### Computed maximum gap near the Fermi level and maximum atomic spin moment across point defects in crystals that contain hafnium

Below are the maximum gap near the Fermi level and maximum atomic spin moment of 9 point defects in crystals that contain hafnium. All values come from PBE calculations run in Quantum ESPRESSO. These results rest on structures relaxed earlier with PBEsol.

| crystal | crystal structure | defect | max. gap near the Fermi level (eV) | max. spin moment of an atom (μB) |
|---|---|---|---|---|
| HfSi5N8 | I-4 | N vacancy (next to 3 Si), cell of 27 atoms | 1.19 | 0.08 |
| Hf3N4 | I-43d | Hf vacancy, cell of 27 atoms | 1.75 | 0.39 |
| Zr3HfO8 | P-4m2 | 12.5% N | 1.21 | 0.62 |
| ZrHfGe2O8 | I-4 | Bi-doped, cell of 24 atoms | 2.31 | 0.14 |
| HfO2 | P4_2/nmc | Ta-doped, cell of 24 atoms | 3.97 | 0.37 |
| HfZn2GeO6 | R3 | Nb-doped, cell of 40 atoms | 3.17 | 0.40 |
| Hf2SiGeO8 | I-4m2 | 12.5% N | 3.09 | 0.51 |
| ZrHfO4 | P-4m2 | Zr vacancy, cell of 23 atoms | 3.07 | 0.62 |
| BaSrHf2O6 | Cmmm | 8.33% N | 2.55 | 0.59 |

The maximum gap near the Fermi level of the N vacancy in HfSi5N8 (1.19 eV) is close to that of Zr3HfO8 with 12.5% N (1.21 eV), but the maximum atomic spin moment is not: 0.08 μB compared with 0.62 μB. No clear connection between maximum gap near the Fermi level and maximum atomic spin moment appears in these results.